### Calculated band gap on the k-point mesh and maximum atomic spin moment of crystals that contain oxygen

We calculated the band gap on the k-point mesh and maximum atomic spin moment of 10 crystals that contain oxygen with r2SCAN, using VASP, and collect the results here. Before these calculations, all structures had been relaxed with PBE+U. Gaps under 0.1 eV are given as zero. The column with the mean atomic mass needs no calculation, since it follows from the formula.

| crystal | mean atomic mass (u) | gap on the k-point mesh (eV) | max. spin moment of an atom (μB) |
|---|---|---|---|
| KNbV2O8 (R-3) | 30.16 | 2.81 | 0.0 |
| VZn2SeO7 (P2_1) | 33.88 | 0.00 | 0.3 |
| Sr3ScNiO6 (R-3c) | 42.05 | 0.00 | 1.0 |
| V2NiPtO6 (Pbam) | 45.17 | 0.00 | 1.6 |
| CaV2Si2O8 (P-3c1) | 25.09 | 1.65 | 1.8 |
| Mg2Cr3O8 (P6_3mc) | 25.58 | 0.33 | 2.2 |
| V3CoAg4O8 (C2/m) | 48.20 | 0.00 | 2.6 |
| Rb2Co2Si2O7 (P-31m) | 35.15 | 0.14 | 2.7 |
| Cr4B6O15 (P1) | 20.51 | 2.97 | 2.9 |
| Mn3AgO2F6 (P2_1/c) | 34.89 | 0.26 | 4.0 |

The maximum atomic spin moment is largest for Mn3AgO2F6, with 4.0 μB, and smallest for KNbV2O8, with 0.0 μB. The maximum atomic spin moment and the band gap on the k-point mesh do not show any clear connection across these crystals.